The following values are calculated, not measured: change in volume per atom and distance to the site's neighbours for 12 point defects in crystals that contain carbon, obtained with PBE in VASP.

| crystal | crystal structure | defect | change in volume (%) | mean distance to neighbours (Å) |
|---|---|---|---|---|
| TaC | rock salt | Cl-doped, cell of 32 atoms | 3.59 | 2.5321 |
| Si2GeC | P3m1 | Sb-doped, cell of 36 atoms | 3.59 | 2.5143 |
| MoSiC2 | P6_3mc | As-doped, cell of 32 atoms | 3.52 | 2.4708 |
| TiTaC2 | R-3m | Cl-doped, cell of 28 atoms | 3.80 | 2.4660 |
| HfTi2CN2 | I4/mmm | Pb-doped, cell of 30 atoms | 4.42 | 2.4128 |
| Ti3CN2 | P-3m1 | F-doped, cell of 24 atoms | 1.84 | 2.3090 |
| NbSiC2 | P3m1 | As-doped, cell of 32 atoms | 4.09 | 2.2847 |
| ZrHf3C4 | R-3m | Mo-doped, cell of 32 atoms | -1.36 | 2.2643 |
| Al3InC3 | P-6m2 | Pb-doped, cell of 28 atoms | 0.60 | 2.2367 |
| SrFeCO2 | P4/mmm | Ni-doped, cell of 30 atoms | 0.29 | 1.9709 |
| Ti2Si3C5 | R3m | 11.1% P | -0.52 | 1.8439 |
| SiC7 | P-42m | Ge-doped, −1% biaxial strain in the (001) plane, cell of 32 atoms | 0.50 | 1.8051 |

- Ge-doped SiC7 shows the smallest distance to the site's neighbours (1.8051 Å), and Cl-doped TaC the largest (2.5321 Å).
- As a rule, though not without exceptions, a larger change in volume per atom goes together with a larger distance to the site's neighbours in this table.
- This does not hold for As-doped NbSiC2 and As-doped MoSiC2. Although the change in volume per atom of As-doped NbSiC2 is larger (4.09 % compared with 3.52 %), its distance to the site's neighbours is smaller (2.2847 Å compared with 2.4708 Å).